## Density of states near the Fermi level and mean nearest-neighbour distance for a set of crystals that contain phosphorus

For 12 crystals that contain phosphorus we calculated the density of states near the Fermi level and mean nearest-neighbour distance with PBE+D3, using CP2K 2026.2, and collected the results in the table below. Keep in mind that these calculations say nothing about whether each crystal can be made. Some have never been made and exist only on paper.

```
crystal    structure  DOS within 0.2 eV of the Fermi level (states/eV per atom)  mean nearest-neighbour distance (Å)
Ca2P            R-3m                                                      0.663                               2.8369
MgCuPI        P4/mmm                                                      0.580                               2.7415
Hg3P2          Pn-3m                                                      0.387                               2.7250
Ag2PSe          R-3m                                                      0.520                               2.6298
MgCuPBr       P4/mmm                                                      0.580                               2.6050
AlInBiP         P3m1                                                      0.254                               2.6037
La5PN4          C2/m                                                      0.105                               2.6035
CdSnAsP          R3m                                                      0.239                               2.5894
Ga2InSbP2       P3m1                                                      0.143                               2.4946
MgCuPCl       P4/mmm                                                      0.651                               2.4687
AlGaSbP          R3m                                                      0.036                               2.4572
ZnGeAsP         P3m1                                                      0.099                               2.3610
```

As a rule, the density of states near the Fermi level is higher where the mean nearest-neighbour distance is larger. This is a tendency, not a strict law. Compare Hg3P2 with MgCuPCl. Although Hg3P2 has the larger mean nearest-neighbour distance (2.7250 Å, against 2.4687 Å), its density of states near the Fermi level of 0.387 states/eV per atom is lower than the 0.651 states/eV per atom of MgCuPCl. If you separate the 3 crystals that contain magnesium from the others, their mean density of states near the Fermi level is 0.604 states/eV per atom, against 0.272 states/eV per atom for the remainder.